# Calculated band gap and volume per atom for crystals that contain lithium

For 8 crystals that contain lithium, band gap and volume per atom were calculated with RPBE+D3, using GPAW 26.7.0. The results are collected below.

```
crystal,band gap (eV),volume per atom (Å³)
Li3Bi (P6_3/mmc),0.4,20.390
Li3P (P6_3/mmc),0.7,14.086
Li3Sb (P6_3/mmc),0.5,19.050
Li2LaSn (Heusler),0.0,21.695
LiBiO3 (R-3c),0.7,12.401
Li2LaCd (Heusler),0.0,24.212
Li3N (P6_3/mmc),1.3,8.364
Li2LaIn (Heusler),0.0,23.018
```

For most crystals, the larger the band gap, the smaller the volume per atom. Crystals that contain lanthanum, 3 in number, average 0.0 eV in band gap, compared with 0.7 eV for the rest. RPBE+D3 tends to give band gaps below the measured values.